## Crystals that contain oxygen: formation energy, volume per atom and density

This table collects 12 crystals that contain oxygen together with their formation energy, volume per atom and density. The values come from calculations with MACE-MPA-0+D3(BJ), run in MACE 0.3.16. One column is different from the rest: the mean atomic mass follows from the formula and is not a calculated result.

| crystal | structure | mean atomic mass (u) | formation energy (eV/atom) | volume per atom (Å³) | density (g/cm³) |
|---|---|---|---|---|---|
| HgSO4 | F-43m | 49.4 | -1.05 | 26.04 | 3.15 |
| RbAsO2 | Pbcm | 48.1 | -1.70 | 19.64 | 4.07 |
| Ge2SnO6 | C2 | 40.0 | -1.74 | 14.83 | 4.48 |
| Mg2Zn3O5 | C2/m | 32.5 | -2.08 | 9.71 | 5.55 |
| AlAsO4 | P3_121 | 27.7 | -2.16 | 13.95 | 3.29 |
| MgGa2SiO6 | P-6m2 | 28.8 | -2.20 | 10.27 | 4.65 |
| NaTaO3 | Fd-3m | 50.4 | -2.74 | 14.22 | 5.88 |
| HfGeO4 | P-42_1m | 52.5 | -2.75 | 10.94 | 7.97 |
| LiTaO3 | P4/mbm | 47.2 | -2.82 | 11.44 | 6.85 |
| NaYO2 | R-3m | 36.0 | -3.02 | 13.81 | 4.33 |
| Ba2YTaO6 | Fm-3m | 64.1 | -3.40 | 15.32 | 6.94 |
| Lu2O3 | P-3m1 | 79.6 | -3.88 | 12.44 | 10.62 |

The density runs from 3.15 g/cm³ for HgSO4 up to 10.62 g/cm³ for Lu2O3. Crystals with a higher formation energy mostly have a lower density. Mg2Zn3O5 and NaYO2 go against this. With -2.08 eV/atom, Mg2Zn3O5 has the higher formation energy (for NaYO2 it is -3.02 eV/atom), but the density of Mg2Zn3O5, 5.55 g/cm³, is higher than that of NaYO2, 4.33 g/cm³.